For 6 elemental crystals, the table gives the isotopically pure lattice thermal conductivity at 300 K and longitudinal speed of sound calculated with PBEsol in VASP 6.6.1.

```
crystal  structure  lattice thermal conductivity at 300 K, single isotopes (W/(m K))  longitudinal speed of sound (km/s)
Sn        P6_3/mmc                                                                16                                 3.6
Sn         diamond                                                                19                                 3.6
Ge        P6_3/mmc                                                                46                                 4.9
Ge         diamond                                                                58                                 5.0
C         P6_3/mmc                                                              2330                                18.1
C          diamond                                                              3265                                18.0
```

In most cases, the crystals whose isotopically pure lattice thermal conductivity at 300 K is higher also have a higher longitudinal speed of sound. Not every pair follows this. For C (diamond), the isotopically pure lattice thermal conductivity at 300 K is higher than for C (P6_3/mmc) (3265 W/(m K) against 2330 W/(m K)), but the longitudinal speed of sound is lower (18.0 km/s against 18.1 km/s).